Below are the density of states near the Fermi level and net spin moment per atom of 7 crystals of four elements. They come from PBEsol calculations in the unnamed plane-wave code. The mean atomic mass is not a calculated result. It follows from the formula.

| crystal | structure | mean atomic mass (u) | DOS within 0.2 eV of the Fermi level (states/eV per atom) | net moment per atom (μB) |
|---|---|---|---|---|
| InCoAu2Sn2 | Immm | 134.19 | 0.7 | 0.155 |
| PrBi2ClO4 | P4/mmm | 82.29 | 1.1 | 0.227 |
| Mn3FeNi3Pt | P-4m2 | 73.98 | 1.1 | 1.731 |
| CoRuSiGe | P2_1 | 65.18 | 0.5 | 0.218 |
| Sr2WMoO6 | Fm-3m | 55.10 | 0.3 | 0.048 |
| K2HfRuO6 | Fm-3m | 45.38 | 0.5 | 0.025 |
| AlFe6PN2 | I-42m | 42.10 | 0.7 | 0.429 |

A trend links the two properties. When the net spin moment per atom is larger, the density of states near the Fermi level is usually higher as well. An exception is CoRuSiGe. Its net spin moment per atom of 0.218 μB is larger than the 0.155 μB of InCoAu2Sn2. Its density of states near the Fermi level of 0.5 states/eV per atom is lower than the 0.7 states/eV per atom of InCoAu2Sn2. On average, the net spin moment per atom is 0.100 μB for the 3 crystals that contain oxygen. For the rest, it is 0.633 μB. The largest net spin moment per atom in the table belongs to Mn3FeNi3Pt (1.731 μB). The smallest net spin moment per atom belongs to K2HfRuO6 (0.025 μB).